# Calculated transverse speed of sound, Poisson's ratio and mean nearest-neighbour distance of crystals that contain silicon

Below are the transverse speed of sound, Poisson's ratio and mean nearest-neighbour distance of 8 crystals that contain silicon. The values are results of MACE-MPA-0 calculations carried out with MACE 0.3.16.

| crystal | structure | transverse speed of sound (km/s) | Poisson's ratio | mean nearest-neighbour distance (Å) |
|---|---|---|---|---|
| Ti3MoSi2 | Fmm2 | 4.1 | 0.29 | 2.559 |
| PtMoSi | half-Heusler | 1.3 | 0.46 | 2.544 |
| TaW3Si4Ge4 | Cm | 3.7 | 0.22 | 2.646 |
| Zr6AlSiC4 | P-6m2 | 4.5 | 0.23 | 2.405 |
| Mg2SiSnO6 | Cc | 3.5 | 0.26 | 1.840 |
| VSiC2 | P3m1 | 4.4 | 0.31 | 1.908 |
| HfCoNi2Si4 | Pm | 2.7 | 0.33 | 2.339 |
| TiNiSiGe | Pmn2_1 | 2.8 | 0.35 | 2.457 |

There is a tendency for the Poisson's ratio to be lower in crystals whose transverse speed of sound is higher. VSiC2 has a higher transverse speed of sound than TaW3Si4Ge4 (4.4 km/s against 3.7 km/s), but its Poisson's ratio is higher (0.31 against 0.22). Of all crystals in the table, Zr6AlSiC4 has the highest transverse speed of sound, at 4.5 km/s. PtMoSi has the lowest, at 1.3 km/s.